**Table of ionisation energy, electron affinity and minimum direct gap for films with (100) faces**

Using VASP with PBE+D3, we computed ionisation energy, electron affinity and minimum direct gap for 10 films with (100) faces. The values follow. Structures were relaxed beforehand with PBE.

| crystal | crystal structure | film | ionisation energy (eV) | electron affinity (eV) | minimum direct gap (eV) |
|---|---|---|---|---|---|
| Si2PbC3(100) | Imm2 | 6.5 Å | 5.05 | 4.734 | 0.597 |
| GaCuS2(100) | Pmn2_1 | 5.7 Å | 5.34 | 4.338 | 1.004 |
| AlGaInAs3(100) | Imm2 | 8.3 Å | 4.98 | 3.943 | 1.041 |
| Al2AsP(100) | P-4m2 | 13.9 Å | 5.43 | 4.533 | 1.258 |
| AlGa2P3(100) | Imm2 | 11.7 Å | 5.46 | 4.216 | 1.543 |
| Al2InAs2P(100) | Imm2 | 8.2 Å | 5.30 | 4.064 | 1.572 |
| Mg2SnO4(100) | Pbam | 5.2 Å | 6.60 | 4.602 | 2.135 |
| Na4AgCl5(100) | Immm | 8.0 Å | 5.64 | 3.107 | 2.685 |
| SrI2(100) | Pnma | 12.6 Å | 6.31 | 2.433 | 3.875 |
| SiO2(100) | P4_12_12 | 7.6 Å | 8.01 | 2.552 | 5.457 |

With 4.734 eV, Si2PbC3(100) tops the table in electron affinity. At the bottom is SrI2(100), with 2.433 eV. Broadly, a crystal with a larger minimum direct gap has a smaller electron affinity. One case against the tendency is Mg2SnO4(100) versus AlGaInAs3(100): minimum direct gap 2.135 eV against 1.041 eV, but electron affinity 4.602 eV against 3.943 eV, so the electron affinity of Mg2SnO4(100) is larger.